For 9 films with (110) faces I ran CHGNet 0.3.0 calculations in the chgnet package. The table gives the resulting mean nearest-neighbour distance and surface energy.

<table>
<tr><th>crystal</th><th>crystal structure</th><th>film</th><th>mean nearest-neighbour distance (Å)</th><th>surface energy (J/m²)</th></tr>
<tr><td>ZnTe(110)</td><td>zinc blende</td><td>6.6 Å</td><td>2.6172</td><td>0.1</td></tr>
<tr><td>CaHg(110)</td><td>CsCl type</td><td>13.1 Å</td><td>3.2585</td><td>0.3</td></tr>
<tr><td>GaP(110)</td><td>zinc blende</td><td>9.6 Å</td><td>2.3525</td><td>0.4</td></tr>
<tr><td>MgZnO2(110)</td><td>P4/mmm</td><td>8.5 Å</td><td>2.1182</td><td>0.6</td></tr>
<tr><td>TiCo(110)</td><td>CsCl type</td><td>12.7 Å</td><td>2.4348</td><td>1.1</td></tr>
<tr><td>FeNiB2(110)</td><td>Amm2</td><td>4.1 Å</td><td>1.9012</td><td>1.1</td></tr>
<tr><td>Hf2VRh(110)</td><td>P4/mmm</td><td>9.1 Å</td><td>2.7532</td><td>1.2</td></tr>
<tr><td>CoPt(110)</td><td>P4/mmm</td><td>5.6 Å</td><td>2.5848</td><td>1.4</td></tr>
<tr><td>Co2NiIr(110)</td><td>Pmmm</td><td>6.3 Å</td><td>2.4771</td><td>1.5</td></tr>
</table>

There is no obvious link between the surface energy and the mean nearest-neighbour distance in these data. Of all entries, CaHg(110) has the largest mean nearest-neighbour distance (3.2585 Å) and FeNiB2(110) the smallest (1.9012 Å).